The table below lists the volume per atom and density of 10 elemental crystals, all calculated with PBE+TS in VASP.

\begin{tabular}{lrrr}
\hline
crystal & structure & volume per atom (Å³) & density (g/cm³) \\
\hline
C & P6\_3/mmc & 5.61 & 3.56 \\
B & Pm-3m & 6.43 & 2.79 \\
Ni & fcc & 10.03 & 9.72 \\
Cu & fcc & 11.14 & 9.47 \\
Cu & Cmcm & 11.86 & 8.90 \\
Os & hcp & 13.77 & 22.94 \\
Au & fcc & 17.37 & 18.83 \\
Zr & bcc & 19.94 & 7.60 \\
Te & R-3m & 32.02 & 6.62 \\
Te & P4/nmm & 36.72 & 5.77 \\
\hline
\end{tabular}

The volume per atom is largest for Te (P4/nmm), at 36.72 Å³, and smallest for C, at 5.61 Å³. If we compare the density with the volume per atom, no clear pattern emerges from these crystals. The density of a crystal follows from two numbers, the mean atomic mass and the volume per atom, as their ratio. Taking the mass in u and the volume in Å³, we convert the ratio to g/cm³ by multiplying by 1.6605.